The table lists the lattice parameter b, density and mean nearest-neighbour distance of 7 crystals of space group Fmm2 that contain sulfur. I calculated all values with PET-MAD-S 1.6 in UPET.

```
crystal       b (Å)  density (g/cm³)  mean nearest-neighbour distance (Å)
CsRbPt3S4     10.87             6.43                               2.6466
TiAg4Se2S2     8.74             5.50                               2.4557
MgZnCd2Se2S2   8.27             4.50                               2.4473
Zn2AlAgSe2S2   8.07             4.61                               2.3564
ZnCu2SnSe2S2   7.86             5.16                               2.3551
Cu2HgSiSe2S2   7.95             5.75                               2.2832
Mg2Ge2SeC2S    7.40             3.92                               2.1252
```

The lattice parameter b and the mean nearest-neighbour distance tend to move together in this set: crystals with a larger lattice parameter b usually have a larger mean nearest-neighbour distance. Cu2HgSiSe2S2 does not follow this: its lattice parameter b is larger than that of ZnCu2SnSe2S2 (7.95 Å against 7.86 Å), yet its mean nearest-neighbour distance is smaller (2.2832 Å against 2.3551 Å). The largest lattice parameter b in the table belongs to CsRbPt3S4 (10.87 Å), the smallest to Mg2Ge2SeC2S (7.40 Å).